# On the volume per atom and maximum zone-centre phonon frequency without LO shift of crystals of two elements

Calculations with BLYP+D3(BJ) in SIESTA 5.4.2 yield the volume per atom and maximum zone-centre phonon frequency without LO shift for 9 crystals of two elements. These values make up the table.

```
crystal	volume per atom (Å³)	max. phonon at Γ, no LO shift (cm⁻¹)
LiN3 (R-3m)	10.80	2108.88
KN3 (R-3m)	19.87	2022.50
ZnO (wurtzite)	12.12	554.94
CdO (wurtzite)	16.88	447.67
MgCl2 (R-3m)	21.65	361.44
HgS (zinc blende)	25.77	203.79
Ba2Si (antifluorite)	41.80	182.50
HgSe (zinc blende)	29.02	147.06
HgTe (zinc blende)	34.26	139.12
```

At 41.80 Å³, the volume per atom of Ba2Si is the largest in the table. At the other end stands LiN3, with 10.80 Å³. The volume per atom mostly falls as the maximum zone-centre phonon frequency without LO shift rises. One exception is KN3. Its maximum zone-centre phonon frequency without LO shift of 2022.50 cm⁻¹ exceeds the 554.94 cm⁻¹ of ZnO, but its volume per atom (19.87 Å³) is larger than that of ZnO (12.12 Å³). Down the group, the volume per atom increases without interruption: HgS 25.77 Å³, HgSe 29.02 Å³, HgTe 34.26 Å³.